Below, 9 crystals that contain cobalt are listed together with their density of states near the Fermi level and Fermi velocity, which were obtained from PBE calculations in ABINIT. All calculations were performed on structures previously relaxed with PBEsol. Unlike the other columns, the mean atomic mass follows directly from the formula.

```json
[
  {"crystal": "CoSi (CsCl type)", "DOS within 0.2 eV of the Fermi level (states/eV per atom)": 0.85, "mean Fermi velocity (×10⁵ m/s)": 2.44, "mean atomic mass (u)": 43.51},
  {"crystal": "TiAlCoPt (Pmmm)", "DOS within 0.2 eV of the Fermi level (states/eV per atom)": 0.88, "mean Fermi velocity (×10⁵ m/s)": 2.66, "mean atomic mass (u)": 82.22},
  {"crystal": "ZnCoTe2 (R-3m)", "DOS within 0.2 eV of the Fermi level (states/eV per atom)": 0.65, "mean Fermi velocity (×10⁵ m/s)": 4.30, "mean atomic mass (u)": 94.88},
  {"crystal": "CoCu (CsCl type)", "DOS within 0.2 eV of the Fermi level (states/eV per atom)": 0.83, "mean Fermi velocity (×10⁵ m/s)": 3.25, "mean atomic mass (u)": 61.24},
  {"crystal": "Al2Co (CdI2 type)", "DOS within 0.2 eV of the Fermi level (states/eV per atom)": 0.40, "mean Fermi velocity (×10⁵ m/s)": 5.43, "mean atomic mass (u)": 37.63},
  {"crystal": "CoSi (rock salt)", "DOS within 0.2 eV of the Fermi level (states/eV per atom)": 0.72, "mean Fermi velocity (×10⁵ m/s)": 4.48, "mean atomic mass (u)": 43.51},
  {"crystal": "CoSi (zinc blende)", "DOS within 0.2 eV of the Fermi level (states/eV per atom)": 0.49, "mean Fermi velocity (×10⁵ m/s)": 5.84, "mean atomic mass (u)": 43.51},
  {"crystal": "Al2CoCu (P4/mmm)", "DOS within 0.2 eV of the Fermi level (states/eV per atom)": 0.53, "mean Fermi velocity (×10⁵ m/s)": 4.57, "mean atomic mass (u)": 44.11},
  {"crystal": "AlCo (R-3m)", "DOS within 0.2 eV of the Fermi level (states/eV per atom)": 0.87, "mean Fermi velocity (×10⁵ m/s)": 3.44, "mean atomic mass (u)": 42.96}
]
```

Of all entries, CoSi (zinc blende) has the highest Fermi velocity, at 5.84 ×10⁵ m/s, while CoSi (CsCl type) has the lowest, at 2.44 ×10⁵ m/s. Where the Fermi velocity is higher, the density of states near the Fermi level is mostly lower. Against the trend, a higher Fermi velocity is found for TiAlCoPt than for CoSi (CsCl type) (2.66 ×10⁵ m/s and 2.44 ×10⁵ m/s), whereas the density of states near the Fermi level of TiAlCoPt is higher: 0.88 states/eV per atom, compared with 0.85 states/eV per atom.